Crystals that contain sodium compared by density, volume per atom and formation energy

The table below lists the density, volume per atom and formation energy of 13 crystals that contain sodium, calculated with PET-MAD-S 1.6+D3(BJ) in UPET. Unlike the other columns, the mean atomic mass is not computed but simply read off from the formula.

\begin{tabular}{lrrrrr}
\hline
crystal & structure & density (g/cm³) & volume per atom (Å³) & formation energy (eV/atom) & mean atomic mass (u) \\
\hline
Na3PS4 & I-42m & 1.90 & 24.9 & -1.06 & 29 \\
Na2S & antifluorite & 1.94 & 22.3 & -1.36 & 26 \\
NaS & P6\_3/mmc & 2.16 & 21.2 & -1.12 & 28 \\
NaCl & rock salt & 2.27 & 21.4 & -2.18 & 29 \\
Na4SeS & P4/mmm & 2.37 & 23.7 & -1.32 & 34 \\
Na2CdCl2F2 & P4/mmm & 2.72 & 23.3 & -2.15 & 38 \\
Na2Se & antifluorite & 2.75 & 25.1 & -1.30 & 42 \\
NaScS2 & R-3m & 2.79 & 19.7 & -2.14 & 33 \\
Na4ZnCdS4 & I222 & 3.05 & 21.7 & -1.20 & 40 \\
NaLiSb2F12 & R-3m & 3.23 & 16.1 & -2.73 & 31 \\
NaBr & rock salt & 3.34 & 25.5 & -1.98 & 51 \\
Na6BiSb & P-6m2 & 3.37 & 28.9 & -0.56 & 59 \\
NaBiS2 & Fdd2 & 5.32 & 23.1 & -0.96 & 74 \\
\hline
\end{tabular}

The density ranges from 1.90 g/cm³ for Na3PS4 up to 5.32 g/cm³ for NaBiS2. Crystals with a higher density mostly have a higher mean atomic mass as well. NaLiSb2F12 does not fit this tendency. Its density is higher than that of Na2CdCl2F2 (3.23 g/cm³ against 2.72 g/cm³), yet its mean atomic mass is lower (31 u against 38 u). Why is Na2CdCl2F2 less dense than NaLiSb2F12 when its atoms are heavier? Its volume per atom is larger, 23.3 Å³ against 16.1 Å³. Density equals mean atomic mass divided by volume per atom, so the extra room is enough to give Na2CdCl2F2 the lower value. Keep in mind that these calculations say nothing about whether each crystal can be made. Some are known only from calculations.